Calculated electronic permittivity and Poisson's ratio for crystals that contain indium

Below are the calculated electronic permittivity and Poisson's ratio of 8 crystals that contain indium. The calculations used PBEsol as implemented in the unnamed code.

```
crystal     structure  electronic relative permittivity  Poisson's ratio
MgZnIn4O8       F-43m                               4.4           0.3198
TaNbIn2O8          P2                               5.1           0.3306
AlGaInB5N8         Pm                               5.6           0.2927
Al3InS6            R3                               7.9           0.2941
Y2InN3          P-3m1                               9.2           0.2654
Sc2Ga2InN5       C2/m                               9.2           0.2601
YSc2In2N5         R3m                               9.3           0.2614
Sc2GaIn2N5        R3m                               9.4           0.2755
```

As a rule, though not without exceptions, the Poisson's ratio is lower for crystals whose electronic permittivity is higher. The tendency does not hold for Sc2GaIn2N5 and Sc2Ga2InN5. Although the electronic permittivity of Sc2GaIn2N5 is higher (9.4 compared with 9.2), its Poisson's ratio of 0.2755 is higher than the 0.2601 of Sc2Ga2InN5.